VASP calculations at the LAK level gave the band gap, effective hole mass and effective electron mass of the 6 crystals that contain selenium listed here. All calculations use structures relaxed earlier with r2SCAN.

```
crystal            band gap (eV)  hole mass (mₑ)  electron mass (mₑ)
HfSe2 (Pca2_1)             1.332            0.31               0.966
Au3AsSe3 (R3c)             1.543            1.13               0.289
Zn2Cd4Se5S (P3m1)          1.524            0.43               0.140
ZnCd5Se5S (Cm)             1.498            0.35               0.132
MgCd4HgSe6 (Cm)            1.286            0.35               0.125
Cd6Te4SeS (Cm)             0.959            0.25               0.115
```

The band gap tends to be larger where the effective hole mass is larger. MgCd4HgSe6 runs against this: its effective hole mass is larger than that of HfSe2 (0.35 mₑ against 0.31 mₑ), but its band gap is smaller (1.286 eV against 1.332 eV). The largest band gap belongs to Au3AsSe3, the smallest to Cd6Te4SeS.